Films with (10-10) faces and their calculated mean nearest-neighbour distance and work function

The table below lists the mean nearest-neighbour distance and work function of 19 films with (10-10) faces, all calculated with PBEsol in VASP.

```
crystal              crystal structure                     film  mean nearest-neighbour distance (Å)  work function (eV)
ScHf5(10-10)                     P-62m                    9.5 Å                               3.0073                3.29
Ni3As2P(10-10)                       –    9 Å, P at the surface                               2.3376                5.25
Al9Cu7Ag2(10-10)                     –   7 Å, Ag at the surface                               2.4985                4.37
Cd3Au3Ge2Sn4(10-10)                  –  12 Å, Ge at the surface                               2.7415                4.34
Zr3CN2(10-10)                        –    8 Å, C at the surface                               2.2536                4.62
Pd(10-10)                          hcp                    4.7 Å                               2.6544                5.36
Hf3CN2(10-10)                   P6_322                    4.7 Å                               2.1108                3.85
Ta3W2N5(10-10)                       –    8 Å, W at the surface                               2.0587                4.60
MgSiN2(10-10)                     R-3m                    4.9 Å                               1.7574                2.88
AuPt(10-10)                       R-3m                    6.5 Å                               2.7173                5.63
WN(10-10)                     wurtzite                   10.0 Å                               1.9864                4.90
CoRh(10-10)                       R-3m                    6.0 Å                               2.4622                4.74
LiMg2(10-10)                     P-3m1                   10.9 Å                               3.0482                3.55
Mg2Pb(10-10)                 CdI2 type                    8.8 Å                               3.0738                3.77
TaNb3N4(10-10)                       –  10 Å, Ta at the surface                               2.1459                4.15
Ga3SbP2(10-10)                       –  10 Å, Sb at the surface                               2.3773                3.84
Zr3PN2(10-10)                        –    8 Å, P at the surface                               2.3153                4.88
CoNiS2(10-10)                    P-3m1                    8.7 Å                               2.2409                5.33
Zn3TeO2(10-10)                       –   8 Å, Te at the surface                               2.0653                3.55
```

The largest work function in the table belongs to AuPt(10-10) (5.63 eV), the smallest to MgSiN2(10-10) (2.88 eV). The work function does not follow the mean nearest-neighbour distance in any recognisable way here.

The 3 crystals that contain magnesium have a mean work function of 3.40 eV, compared with 4.54 eV for the rest. Ni3As2P(10-10) and Ga3SbP2(10-10) have nearly the same mean nearest-neighbour distance (2.3376 Å and 2.3773 Å), but clearly different values of work function, 5.25 eV and 3.84 eV.